Below are 10 crystals that contain sulfur. Their density and mean nearest-neighbour distance come from PBEsol calculations run in VASP 6.6.1. The mean atomic mass is not a calculated result. It follows directly from the formula.

| crystal | structure | density (g/cm³) | mean atomic mass (u) | mean nearest-neighbour distance (Å) |
|---|---|---|---|---|
| LiAlS2 | I-42d | 2.1 | 24.5 | 2.30 |
| Ba3CaRu2S9 | P-3m1 | 4.6 | 62.8 | 2.54 |
| Sc8Te3SO8 | P4/mmm | 4.9 | 45.1 | 2.30 |
| Pb6Te3Se2S | P3m1 | 6.4 | 151.3 | 2.92 |
| SnPb5Se2S4 | Cmmm | 7.6 | 120.1 | 2.93 |
| Co2CuS2O2 | Imma | 5.7 | 39.6 | 2.02 |
| AlAuS2 | R3m | 5.6 | 72.0 | 2.30 |
| MoSnS4 | Imma | 4.3 | 57.1 | 2.43 |
| MgPb2S3 | Pmn2_1 | 6.2 | 89.1 | 2.66 |
| Cd2Hg2Te2SeS | Pmm2 | 6.8 | 124.0 | 2.65 |

No crystal here has a mean nearest-neighbour distance above that of SnPb5Se2S4, which is 2.93 Å, and none has one below that of Co2CuS2O2, which is 2.02 Å. Crystals with a larger mean nearest-neighbour distance mostly have a higher mean atomic mass as well, though not in every case. Compare MoSnS4 and AlAuS2: the mean nearest-neighbour distance is 2.43 Å for MoSnS4 and 2.30 Å for AlAuS2, while the mean atomic mass is 57.1 u and 72.0 u. So here the larger mean nearest-neighbour distance goes with the lower mean atomic mass.